### A look at crystals of three elements through their volume per atom, maximum zone-centre phonon frequency without LO shift and minimum direct gap

Using CP2K and the PBE+D3(BJ) method, we computed the volume per atom, maximum zone-centre phonon frequency without LO shift and minimum direct gap for 13 crystals of three elements, and the table gathers them in one place.

| crystal | volume per atom (Å³) | max. phonon at Γ, no LO shift (cm⁻¹) | minimum direct gap (eV) |
|---|---|---|---|
| Cd2TeSe (P3m1) | 31.86 | 176.93 | 0.201 |
| Zn2TeS (P3m1) | 23.82 | 298.85 | 0.234 |
| LiAlH4 (I4_1/a) | 8.21 | 1748.31 | 3.970 |
| Cd4Te3Se (P-43m) | 33.54 | 168.09 | 0.585 |
| Al2PN (Pmn2_1) | 14.51 | 628.68 | 0.299 |
| RbAgI2 (P-3m1) | 36.82 | 102.16 | 2.230 |
| AlAsO4 (P3_221) | 13.42 | 944.26 | 3.905 |
| CuSbCl4 (P2/m) | 24.64 | 255.21 | 0.511 |
| Al2InAs3 (P3m1) | 24.77 | 370.17 | 0.798 |
| AlGa2As3 (Imm2) | 23.07 | 363.34 | 0.854 |
| AlInAs2 (R3m) | 25.63 | 352.32 | 0.491 |
| GaCuBr4 (P2/m) | 24.93 | 200.15 | 0.321 |
| GaInN2 (P3m1) | 13.77 | 643.03 | 0.229 |

The maximum zone-centre phonon frequency without LO shift ranges from 102.16 cm⁻¹ for RbAgI2 up to 1748.31 cm⁻¹ for LiAlH4. There is a general tendency in the table for a larger volume per atom to go along with a lower maximum zone-centre phonon frequency without LO shift. One exception is Al2InAs3. Its volume per atom of 24.77 Å³ is larger than the 23.82 Å³ of Zn2TeS, but its maximum zone-centre phonon frequency without LO shift, at 370.17 cm⁻¹, is higher than that of Zn2TeS, at 298.85 cm⁻¹. On average, the maximum zone-centre phonon frequency without LO shift is 734.51 cm⁻¹ for the 6 crystals that contain aluminium and 263.49 cm⁻¹ for the remaining ones.